## Computed shear modulus, elastic constant C44 and Debye temperature of selected crystals of three elements

The table below lists the shear modulus, elastic constant C44 and Debye temperature of 8 crystals of three elements, as calculated with PBEsol in the unnamed code.

| crystal | structure | shear modulus (GPa) | C44 (GPa) | elastic Debye temperature (K) |
|---|---|---|---|---|
| Ba2ClF3 | R3m | 13.6 | 8 | 206.9 |
| ZrWSi | P3m1 | 36.2 | 78 | 252.5 |
| ZnIn2S4 | spinel | 30.5 | 43 | 305.8 |
| ZrTaGe2 | R-3m | 60.4 | 111 | 320.0 |
| CsZnF3 | cubic perovskite | 35.6 | 43 | 337.9 |
| Sc4Al3Ru | Im-3m | 59.0 | 99 | 474.5 |
| YGaO3 | P6_3cm | 76.5 | 102 | 532.8 |
| Al2NiRu | P4/mmm | 108.7 | 116 | 558.2 |

The highest elastic constant C44 in the table belongs to Al2NiRu (116 GPa), the lowest to Ba2ClF3 (8 GPa). For most pairs of crystals in the table, the one with the higher elastic constant C44 also has the higher shear modulus. ZrTaGe2 and YGaO3 illustrate that the relation is not strict: ZrTaGe2 has the higher elastic constant C44 of the two (111 GPa against 102 GPa), yet the lower shear modulus (60.4 GPa against 76.5 GPa).